# Crystals of the Cu3Au type that contain indium: lattice parameter a and density

For 6 crystals of the Cu3Au type that contain indium I calculated the lattice parameter a and density with rSCAN, using VASP, and collected the results in the table below. Keep in mind that the mean atomic mass comes from the formula, not from the calculations.

| crystal | mean atomic mass (u) | a (Å) | density (g/cm³) |
|---|---|---|---|
| Al3In | 48.94 | 4.1976 | 4.395 |
| AlIn3 | 92.86 | 4.5862 | 6.394 |
| InPt3 | 175.01 | 4.0181 | 17.919 |
| InNi3 | 72.72 | 3.6968 | 9.561 |
| InFe3 | 70.59 | 3.8083 | 8.489 |
| InAg3 | 109.61 | 4.1845 | 9.936 |

- Looking down the columns, crystals with a higher mean atomic mass usually also show a higher density.
- Compare AlIn3 with InNi3. Although AlIn3 has the higher mean atomic mass, 92.86 u against 72.72 u, its density of 6.394 g/cm³ is lower than that of InNi3, 9.561 g/cm³.
- AlIn3 is less dense than InNi3 despite having heavier atoms. With a volume per atom of 24.1 Å³ against 12.6 Å³, the extra room explains the difference.
- Of all the entries, Al3In has the lowest density (4.395 g/cm³), while InPt3 has the highest (17.919 g/cm³).